Distance to the site's neighbours, maximum atomic spin moment, change in volume per atom and density of states near the Fermi level of point defects in crystals that contain iridium

The table lists distance to the site's neighbours, maximum atomic spin moment, change in volume per atom and density of states near the Fermi level for 6 point defects in crystals that contain iridium. All values were calculated with PBEsol in the unnamed code.

```
crystal     crystal structure                      defect  mean distance to neighbours (Å)  max. spin moment of an atom (μB)  change in volume (%)  DOS within 0.4 eV of the Fermi level (states/eV per atom)
IrO2                 P4_2/mnm  Mn-doped, cell of 24 atoms                           1.9147                              2.24                  -1.6                                                      0.476
TaCo4Ir                 F-43m  Zn-doped, cell of 24 atoms                           2.3598                              1.30                   0.6                                                      1.289
CrIr3              Cu3Au type  Mo-doped, cell of 32 atoms                           2.6922                              1.76                   0.8                                                      0.746
Al4NiIr2Ru               R-3m                    6.25% Fe                           2.5671                              2.93                  -0.1                                                      0.414
Co3Ir                    Cmmm                    16.7% Zn                           2.5528                              1.64                   2.5                                                      1.445
PtIr6                    Immm                    14.3% Co                           2.6896                              1.45                  -0.6                                                      1.008
```

Crystals with a larger maximum atomic spin moment mostly have a lower density of states near the Fermi level. Compare Co3Ir with 16.7% Zn and Zn-doped TaCo4Ir. For Co3Ir with 16.7% Zn, the maximum atomic spin moment is 1.64 μB, for Zn-doped TaCo4Ir it is 1.30 μB. So the maximum atomic spin moment of Co3Ir with 16.7% Zn is larger. But the density of states near the Fermi level of Co3Ir with 16.7% Zn, 1.445 states/eV per atom, is higher than that of Zn-doped TaCo4Ir, 1.289 states/eV per atom.